**Calculated ionisation energy and band gap of films with (101) faces that contain oxygen**

For 15 films with (101) faces that contain oxygen, ionisation energy and band gap were calculated with r2SCAN using the unnamed plane-wave code. The results are given below.

| crystal | crystal structure | film | ionisation energy (eV) | band gap (eV) |
|---|---|---|---|---|
| CO2(101) | P4_12_12 | 9.9 Å | 9.821 | 5.5 |
| SiO2(101) | rutile | 9.0 Å | 7.251 | 5.0 |
| LaNbO4(101) | I4_1/a | 4.9 Å | 7.042 | 4.9 |
| CaWO4(101) | I4_1/a | 9.5 Å | 6.377 | 4.8 |
| HfO2(101) | P4_2/nmc | 8.8 Å | 7.064 | 4.8 |
| HfGeO4(101) | I4_1/a | 4.4 Å | 7.314 | 4.1 |
| ZrO2(101) | P4_2/nmc | 5.9 Å | 6.901 | 4.1 |
| GeO2(101) | P4_12_12 | 8.2 Å | 8.895 | 4.0 |
| TiO2(101) | I4_1/amd | 3.5 Å | 8.153 | 3.5 |
| BiVO4(101) | I4_1/a | 4.7 Å | 6.898 | 3.5 |
| YVO4(101) | I4_1/a | 9.1 Å | 6.330 | 3.4 |
| Ba3Lu2O6(101) | I4/mmm | 12.6 Å | 4.153 | 3.1 |
| ScVO4(101) | I4_1/a | 8.8 Å | 6.747 | 3.0 |
| Sr3Al2O6(101) | I4/mmm | 7.4 Å | 4.740 | 2.9 |
| LaZnPO(101) | P4/nmm | 7.3 Å | 3.004 | 1.4 |

Band gap and ionisation energy tend to move together here. Crystals with a larger band gap mostly show a higher ionisation energy. LaNbO4(101) and GeO2(101) do not follow this tendency. LaNbO4(101) has the larger band gap (4.9 eV against 4.0 eV), but its ionisation energy is lower (7.042 eV against 8.895 eV). The band gap ranges from 1.4 eV for LaZnPO(101) to 5.5 eV for CO2(101).